# Summary of effective electron mass and band gap across crystals of space group Cc that contain nitrogen

This table holds effective electron mass and band gap of 6 crystals of space group Cc that contain nitrogen, each computed with r2SCAN using GPAW. These calculations do not show whether all of these crystals can be made, and some exist only on paper.

| crystal | electron mass (mₑ) | band gap (eV) |
|---|---|---|
| TiSiN2O | 5.898 | 2.83 |
| Si3Ge3N8 | 0.388 | 4.08 |
| TiGeN2O | 2.152 | 2.95 |
| SiGeN2O | 0.429 | 4.54 |
| ZrSiN2O | 2.278 | 3.80 |
| Si5GeN8 | 0.513 | 4.90 |

TiSiN2O has the largest effective electron mass (5.898 mₑ), Si3Ge3N8 the smallest (0.388 mₑ). In most cases a larger band gap comes with a smaller effective electron mass. The comparison between Si5GeN8 and Si3Ge3N8 breaks the pattern. The band gap is 4.90 eV for Si5GeN8 and 4.08 eV for Si3Ge3N8, but the effective electron mass of Si5GeN8, 0.513 mₑ, is larger than the 0.388 mₑ found for Si3Ge3N8.